The table below lists the electron affinity, band gap and ionisation energy of 8 films with (110) faces that contain silicon, all calculated with LDA in GPAW. The geometries used here were relaxed with PBEsol first.

| crystal | crystal structure | film | electron affinity (eV) | band gap (eV) | ionisation energy (eV) |
|---|---|---|---|---|---|
| SiO2(110) | C222_1 | 8.7 Å | 2.74 | 5.609 | 8.354 |
| ZrSiO4(110) | – | 9 Å, O at the surface | 3.91 | 4.217 | 8.127 |
| Sc2Si2O7(110) | C2/m | 5.1 Å | 3.69 | 3.577 | 7.269 |
| SiGeO4(110) | I4_1md | 4.3 Å | 5.85 | 3.117 | 8.968 |
| SiC(110) | zinc blende | 6.2 Å, H-capped | 2.96 | 2.372 | 5.327 |
| Si(110) | Ia-3 | 7.0 Å, H-capped | 3.79 | 1.008 | 4.803 |
| MgSiAs2(110) | I-42d | 10.5 Å | 4.48 | 0.896 | 5.371 |
| SiGe(110) | zinc blende | 13.8 Å, H-capped | 3.73 | 0.816 | 4.550 |

There is a rough trend. A higher ionisation energy usually comes with a larger band gap. Compare SiGeO4(110) and ZrSiO4(110): SiGeO4(110) has an ionisation energy of 8.968 eV and ZrSiO4(110) one of 8.127 eV, so SiGeO4(110) has the higher ionisation energy. Its band gap is smaller, though: 3.117 eV for SiGeO4(110), 4.217 eV for ZrSiO4(110). The band gap runs from 0.816 eV for SiGe(110) up to 5.609 eV for SiO2(110).